Below are net spin moment per atom and density of states near the Fermi level for 8 crystals of three elements. They come from calculations with LDA, carried out in SIESTA 5.4.2. Before these calculations, all structures were relaxed with PBE+D3(BJ). The mean atomic mass is fixed by the formula and is not an output of the calculations.

```
crystal          net moment per atom (μB)  mean atomic mass (u)  DOS within 0.2 eV of the Fermi level (states/eV per atom)
VBiS4 (P-6m2)                        0.11                 64.69                                                      0.772
VBiSe4 (P-6m2)                       0.14                 95.97                                                      0.618
VBiTe4 (P-6m2)                       0.13                128.39                                                      0.630
MoPF (P-6m2)                         0.10                 48.64                                                      0.870
VWS4 (P-6m2)                         0.00                 60.50                                                      0.504
NiPS3 (C2/m)                         0.00                 37.17                                                      0.624
VTeSe (P3m1)                         0.23                 85.84                                                      0.675
LiRu3S6 (P-3m1)                      0.00                 50.25                                                      1.124
```

- The series VBiS4 0.11 μB, VBiSe4 0.14 μB, VBiTe4 0.13 μB shows no steady trend in the net spin moment per atom down the group.
- Broadly, a higher mean atomic mass comes with a larger net spin moment per atom in this table, although the pattern is not strict.
- Compare VBiTe4 and VTeSe: mean atomic mass 128.39 u and 85.84 u, net spin moment per atom 0.13 μB and 0.23 μB. Here the crystal with the higher mean atomic mass has the smaller net spin moment per atom, against the trend.
- Taking the 4 crystals that contain sulfur separately, their mean net spin moment per atom comes to 0.03 μB, while the others average 0.15 μB.